The data set contains 9 point defects in crystals that contain silicon. For each, the defect formation energy, maximum shift of a host atom and gap between filled and empty levels were calculated with PBEsol, using Quantum ESPRESSO 7.5.

| crystal | crystal structure | defect | defect formation energy (eV) | max. shift of a host atom (Å) | gap between filled and empty levels (eV) |
|---|---|---|---|---|---|
| Si5GeSn2 | Pmm2 | Ge-on-Si antisite (next to 1 Ge, 2 Si and 1 Sn), cell of 32 atoms | −0.061 | 0.04 | 0.0 |
| Si3Ge4 | R3m | Ge-on-Si antisite (site 6 of 6), cell of 42 atoms | 0.011 | 0.05 | 0.4 |
| GeSiC2 | P6_3mc | O interstitial, cell of 33 atoms | 0.772 | 0.39 | 1.7 |
| Si | R-3 | Si vacancy (site 1 of 2), cell of 31 atoms | 2.506 | 1.14 | 0.0 |
| Si3Ge3N8 | R-3m | Ge-on-Si antisite (6-fold site), cell of 28 atoms | 2.546 | 0.07 | 1.7 |
| HfSiSn2O8 | Immm | Li interstitial, cell of 25 atoms | 2.616 | 0.65 | 0.0 |
| WMo2Si6 | C222 | W vacancy, cell of 35 atoms | 2.689 | 0.13 | 0.0 |
| SiO2 | I-4m2 | O vacancy (site 1 of 3), cell of 29 atoms | 5.711 | 0.25 | 4.9 |
| TiSiO4 | F-43m | Si vacancy, cell of 23 atoms | 16.892 | 0.05 | 0.0 |

Values of the defect formation energy lie between −0.061 eV, for the Ge-on-Si antisite in Si5GeSn2, and 16.892 eV, for the Si vacancy in TiSiO4. In this table, the defect formation energy and the maximum shift of a host atom show no clear relation. For the 3 crystals that contain oxygen, the defect formation energy averages 8.406 eV. The other crystals average 1.410 eV.

All defects in this set are neutral. Their energies refer to exchange of atoms with the pure elements.